# Crystals that contain lead: bulk modulus, volume per atom and shear modulus

Calculations with PET-MAD-S 1.6 in UPET provided the bulk modulus, volume per atom and shear modulus of the 14 crystals that contain lead in the table.

```json
[
  {"crystal": "Cs2SnPbI6", "structure": "P4/mmm", "bulk modulus (GPa)": 15.5, "volume per atom (Å³)": 49.7, "shear modulus (GPa)": 7.5},
  {"crystal": "SiPbP2", "structure": "P3m1", "bulk modulus (GPa)": 19.4, "volume per atom (Å³)": 27.7, "shear modulus (GPa)": 9.2},
  {"crystal": "GeSnPb2", "structure": "R3m", "bulk modulus (GPa)": 40.6, "volume per atom (Å³)": 35.4, "shear modulus (GPa)": 15.7},
  {"crystal": "Ge2Sn3PbC2", "structure": "R3m", "bulk modulus (GPa)": 45.1, "volume per atom (Å³)": 22.6, "shear modulus (GPa)": 15.8},
  {"crystal": "Pb5C3", "structure": "Pmm2", "bulk modulus (GPa)": 57.1, "volume per atom (Å³)": 23.3, "shear modulus (GPa)": 19.0},
  {"crystal": "PtPb3TeSe3", "structure": "P4/mmm", "bulk modulus (GPa)": 52.5, "volume per atom (Å³)": 27.5, "shear modulus (GPa)": 26.0},
  {"crystal": "Ge11Pb", "structure": "P3m1", "bulk modulus (GPa)": 55.3, "volume per atom (Å³)": 24.5, "shear modulus (GPa)": 31.9},
  {"crystal": "Si5Ge8Pb3", "structure": "Pmm2", "bulk modulus (GPa)": 61.3, "volume per atom (Å³)": 25.0, "shear modulus (GPa)": 32.4},
  {"crystal": "Al3Pd4Pb", "structure": "R3", "bulk modulus (GPa)": 127.0, "volume per atom (Å³)": 16.0, "shear modulus (GPa)": 46.5},
  {"crystal": "Si3Ge3PbC", "structure": "Cm", "bulk modulus (GPa)": 86.0, "volume per atom (Å³)": 19.9, "shear modulus (GPa)": 51.7},
  {"crystal": "GePbB12", "structure": "P4/mmm", "bulk modulus (GPa)": 149.7, "volume per atom (Å³)": 10.2, "shear modulus (GPa)": 53.3},
  {"crystal": "Si2PbN4", "structure": "Pm", "bulk modulus (GPa)": 151.5, "volume per atom (Å³)": 12.3, "shear modulus (GPa)": 72.9},
  {"crystal": "Co2NiPbO4", "structure": "P2/m", "bulk modulus (GPa)": 189.9, "volume per atom (Å³)": 10.8, "shear modulus (GPa)": 82.8},
  {"crystal": "GaPb2SbO6", "structure": "P4/mmm", "bulk modulus (GPa)": 166.6, "volume per atom (Å³)": 12.6, "shear modulus (GPa)": 92.2}
]
```

In general, the volume per atom is smaller where the bulk modulus is higher. Although the bulk modulus of Si5Ge8Pb3 (61.3 GPa) is higher than that of Ge2Sn3PbC2 (45.1 GPa), the volume per atom of Si5Ge8Pb3 (25.0 Å³) is larger than that of Ge2Sn3PbC2 (22.6 Å³). Grouping the table by whether the crystals contain tin gives a mean volume per atom of 35.9 Å³ for those 3 crystals and 19.1 Å³ for the others. Cs2SnPbI6 has the largest volume per atom of all entries, 49.7 Å³, while GePbB12 has the smallest volume per atom, 10.2 Å³.